For 10 crystals of space group P3m1 that contain sulfur, I calculated the lattice parameter a and minimum direct gap with rev-vdW-DF2 in VASP, and the results are in the table below.

| crystal | a (Å) | minimum direct gap (eV) |
|---|---|---|
| BiSbS3 | 3.9666 | 0.56 |
| MgGe2SnS5 | 3.8229 | 0.53 |
| AlGe2BiS5 | 3.7692 | 0.75 |
| HfSn3Se5S3 | 3.7685 | 0.85 |
| Sn3Se2S4 | 3.7458 | 1.01 |
| GeS | 3.5158 | 1.42 |
| W2Te3S | 3.4377 | 0.64 |
| W2TeSe2S | 3.3240 | 0.84 |
| Mo2SeS3 | 3.2094 | 1.28 |
| W2SeS3 | 3.2079 | 1.40 |

On the whole, the minimum direct gap falls as the lattice parameter a rises in this table. HfSn3Se5S3 doesn't follow this. Its lattice parameter a is larger than that of W2Te3S (3.7685 Å against 3.4377 Å), yet its minimum direct gap, 0.85 eV, is larger than the 0.64 eV of W2Te3S.